**Results for crystals of three elements: degree of spin polarisation near the Fermi level, net spin moment per atom and mean nearest-neighbour distance**

Entries: 6 crystals of three elements. Columns: degree of spin polarisation near the Fermi level, net spin moment per atom and mean nearest-neighbour distance, as calculated with PBE in Quantum ESPRESSO 7.5. Only the mean atomic mass is not computed here. It is derived from the formula.

```
crystal   structure  mean atomic mass (u)  degree of spin polarisation (%)  net moment per atom (μB)  mean nearest-neighbour distance (Å)
Mn3CoSi4         R3                  42.0                               23                     0.226                                2.281
Cr6GaBi       P-6m2                  73.8                               35                     0.105                                2.485
CoNi2Pd       P-6m2                  70.7                               71                     0.857                                2.489
Co2NiAg        P4mm                  71.1                               68                     1.005                                2.491
Co2NiRu       P-6m2                  69.4                               45                     0.924                                2.511
NiRh2Sn     Heusler                  95.8                               74                     0.255                                2.682
```

The mean nearest-neighbour distance ranges from 2.281 Å for Mn3CoSi4 to 2.682 Å for NiRh2Sn. The degree of spin polarisation near the Fermi level and the mean nearest-neighbour distance tend to rise together, with some exceptions. The comparison between CoNi2Pd and Co2NiRu breaks the pattern. The degree of spin polarisation near the Fermi level is 71 % for CoNi2Pd and 45 % for Co2NiRu, but the mean nearest-neighbour distance of CoNi2Pd, 2.489 Å, is smaller than the 2.511 Å found for Co2NiRu.